Table of net spin moment per atom and volume per atom for crystals of space group Cmmm

This page collects the net spin moment per atom and volume per atom of 18 crystals of space group Cmmm, as calculated with PBE+U in VASP.

```
crystal	net moment per atom (μB)	volume per atom (Å³)
Li4Eu7Hg4Ge10	1.976	23.7
Eu2NiPt2C6	1.247	12.1
KEuCo4P4	0.777	16.9
FeRh3O6	0.355	11.3
Fe5AgF12	0.277	13.3
LiCr2Cu3F12	0.222	12.3
Sr4VOsO8	0.131	14.0
K2Ta5CrO15	0.130	13.4
V2Cu3AgF12	0.111	13.5
Na4MgNi3F12	0.100	12.6
La4NiAgO8	0.085	14.6
Ba4NbNiO8	0.071	16.0
La4CoAgO8	0.000	14.7
NaLa4VO8	0.000	14.4
RbMn2F7	0.000	15.2
KFe2F7	0.000	13.2
Sr2Y2Fe4O11	0.000	12.4
Sr4TaVO8	0.000	14.6
```

Across these crystals, the volume per atom and the net spin moment per atom do not appear to be related in any obvious way. In this set, FeRh3O6 has the smallest volume per atom, at 11.3 Å³, and Li4Eu7Hg4Ge10 the largest volume per atom, at 23.7 Å³. Averaged over the 3 entries that contain europium, the volume per atom comes to 17.6 Å³, against 13.7 Å³ for the remaining crystals.